# Density and volume per atom for a set of crystals that contain silver

I ran SG4 calculations in VASP for 17 crystals that contain silver, and the table below gives the density and volume per atom that came out of them.

| crystal | density (g/cm³) | volume per atom (Å³) |
|---|---|---|
| CuAgSi4P6 (Cm) | 3.57 | 18.22 |
| AlAgS2 (P-4m2) | 4.02 | 20.56 |
| AlAgSeS (I2_12_12_1) | 4.61 | 22.15 |
| LiAl2AgTe4 (I-4) | 4.78 | 29.47 |
| Al3Ag (Pmmm) | 4.80 | 16.32 |
| CuAgSi4As6 (Cm) | 4.81 | 21.11 |
| Ag2HgSnSe4 (I-42m) | 6.45 | 27.38 |
| In2Ni3Ag (P6/mmm) | 8.65 | 16.42 |
| Nb3Ag4 (I4/mmm) | 9.83 | 17.13 |
| CuAgPdSn (Pmmm) | 10.39 | 15.84 |
| CuAg7 (Fm-3m) | 10.57 | 16.07 |
| AgPd (P4/nmm) | 11.48 | 15.50 |
| AgPd (P4/mmm) | 11.48 | 15.50 |
| CuAgAuSn (Pmmm) | 12.00 | 16.85 |
| AgAu (P4/mmm) | 14.98 | 16.90 |
| AgAu (CsCl type) | 15.04 | 16.83 |
| AgPt3 (Cu3Au type) | 18.90 | 15.22 |

Of all the crystals in the table, AgPt3 has the highest density, at 18.90 g/cm³, while CuAgSi4P6 has the lowest, at 3.57 g/cm³. The volume per atom and the density broadly run against each other here, so that a larger volume per atom usually comes with a lower density. Not every pair fits, though. AgAu (P4/mmm) has a volume per atom of 16.90 Å³ and CuAgPdSn one of 15.84 Å³, so AgAu (P4/mmm) is the one with the larger volume per atom, and still its density of 14.98 g/cm³ is higher than the 10.39 g/cm³ of CuAgPdSn. The higher density of AgAu (P4/mmm) compared with CuAgPdSn, despite its larger volume per atom, comes down to atomic mass. Its atoms weigh 152.42 u on average, against 99.14 u for CuAgPdSn, and since density is mean atomic mass over volume per atom, that is the whole explanation. Although the volume per atom of AgPd (P4/mmm) (15.50 Å³) is close to that of AgPt3 (15.22 Å³), the two crystals are quite far apart in density, with 11.48 g/cm³ against 18.90 g/cm³. The 4 crystals that contain aluminium have a mean density of 4.55 g/cm³, while the others average 10.63 g/cm³.